For this table we calculated the distance to the site's neighbours, maximum gap near the Fermi level and maximum atomic spin moment of 13 point defects in crystals that contain selenium, using PBEsol as implemented in VASP 6.6.1.

| crystal | crystal structure | defect | mean distance to neighbours (Å) | max. gap near the Fermi level (eV) | max. spin moment of an atom (μB) |
|---|---|---|---|---|---|
| GeSeS | Cc | 8.33% Sb | 2.6461 | 0.6 | 0.25 |
| CdCu2SiSe4 | I-4 | 12.5% Mn | 2.4492 | 0.3 | 3.74 |
| K2CdSe2O6 | R-3m | Bi-doped, cell of 44 atoms | 2.0091 | 3.4 | 0.20 |
| CdSe2 | Pa-3 | I-doped, cell of 24 atoms | 2.9267 | 0.2 | 0.35 |
| SiSeS | P1 | 25% P | 2.2432 | 1.3 | 0.29 |
| CdSe | zinc blende | 6.25% Mn | 2.5028 | 0.3 | 4.19 |
| TiSeS | – | 14.3% Fe, sheet | 2.3578 | 0.3 | 1.38 |
| La3CuGeSe7 | P6_3 | Sb-doped, cell of 24 atoms | 2.5029 | 0.9 | 0.21 |
| NaCrSe2 | R-3m | 14.3% Mg | 2.6890 | 0.8 | 2.91 |
| Mg3Zn3Se4S2 | P-4m2 | 8.33% Fe | 2.3729 | 0.8 | 3.23 |
| Mg8Se5S3 | R3m | 11.1% As | 2.6137 | 1.7 | 0.30 |
| PtSe2 | – | 14.3% In, sheet | 2.7251 | 1.4 | 0.07 |
| Be3CdSe3S | R3m | Sb-doped, cell of 32 atoms | 2.4180 | 1.5 | 0.21 |

The maximum atomic spin moment mostly runs against the maximum gap near the Fermi level: when the maximum gap near the Fermi level is larger, the maximum atomic spin moment is usually smaller. One exception is Mg8Se5S3 with 11.1% As. Its maximum gap near the Fermi level is larger than that of Sb-doped La3CuGeSe7 (1.7 eV against 0.9 eV), yet its maximum atomic spin moment is larger (0.30 μB against 0.21 μB). If you sort by maximum atomic spin moment, CdSe with 6.25% Mn comes out on top with 4.19 μB, while PtSe2 with 14.3% In sits at the bottom with 0.07 μB.